The table lists the substitution energy, distance to the site's neighbours and change in volume per atom of 8 gallium-doped crystals. All values were calculated with PET-OMat-S in UPET.

\begin{tabular}{lrrrrr}
\hline
crystal & crystal structure & defect & substitution energy (eV) & mean distance to neighbours (Å) & change in volume (\%) \\
\hline
PbO2 & Pbcn & Ga-doped, cell of 24 atoms & -0.52 & 2.05 & -3.5 \\
Si3Sn & P3m1 & Ga-doped, cell of 36 atoms & -0.27 & 2.41 & -1.3 \\
Pt2Si & I4/mmm & Ga-doped, cell of 24 atoms & 0.41 & 2.55 & 0.6 \\
WMoSi4 & Imma & Ga-doped, cell of 36 atoms & 0.61 & 2.66 & 0.5 \\
PdPtGe & P-62m & Ga-doped, cell of 27 atoms & -0.32 & 2.66 & -0.1 \\
Ti2NbAl12Mo & Pmmm & Ga-doped, cell of 32 atoms & -0.04 & 2.81 & 0.1 \\
ZnAl6 & R-3m & Ga-doped, cell of 28 atoms & 0.12 & 2.85 & 0.3 \\
Ti3Ta3Al2C4 & P3m1 & Ga-doped, cell of 48 atoms & 0.05 & 2.99 & -0.1 \\
\hline
\end{tabular}

Crystals with a higher substitution energy mostly have a larger change in volume per atom as well. Ga-doped Si3Sn and Ga-doped PdPtGe go against this tendency. The substitution energy of Ga-doped Si3Sn is higher, at −0.27 eV against −0.32 eV. Yet its change in volume per atom is smaller, at −1.3 % against −0.1 %.

We consider neutral defects only. Each energy assumes that atoms are exchanged with the pure elements.